Listed below are 9 point defects in crystals that contain gallium together with their distance to the site's neighbours and maximum gap near the Fermi level, as calculated with PBE using VASP.

```
crystal,crystal structure,defect,mean distance to neighbours (Å),max. gap near the Fermi level (eV)
GaAlN2,P-4m2,25% Ge,1.95,2.222
BaLaGaO4,P2_12_12_1,"Ge-doped, cell of 28 atoms",1.92,2.095
Al3Ga2InN6,Cm,"Si-doped, cell of 24 atoms",1.79,1.619
GaP,wurtzite,"C-doped, cell of 36 atoms",2.04,1.262
GaInN2,Pmn2_1,6.25% S,2.42,0.241
GaAlP2,P3m1,"Cd-doped, cell of 36 atoms",2.53,1.451
Al3GaS6,R3,16.7% P,2.54,1.032
Al2GaIn2N5,R3m,"S-doped, cell of 30 atoms",2.41,0.622
Al3Ga3AsP5,P1,"Be-doped, cell of 36 atoms",2.22,1.473
```

With 2.222 eV, the maximum gap near the Fermi level of GaAlN2 with 25% Ge is the largest in the table. That of GaInN2 with 6.25% S, 0.241 eV, is the smallest. Crystals with a larger distance to the site's neighbours tend to have a smaller maximum gap near the Fermi level. The trend does not hold for GaAlN2 with 25% Ge and Si-doped Al3Ga2InN6. Although the distance to the site's neighbours of GaAlN2 with 25% Ge is larger, at 1.95 Å compared with 1.79 Å, its maximum gap near the Fermi level is larger: 2.222 eV against 1.619 eV. The trend also fails for Cd-doped GaAlP2 relative to S-doped Al2GaIn2N5. Although the distance to the site's neighbours of Cd-doped GaAlP2, at 2.53 Å, is larger than the 2.41 Å of S-doped Al2GaIn2N5, the maximum gap near the Fermi level of Cd-doped GaAlP2 is larger, with 1.451 eV compared with 0.622 eV.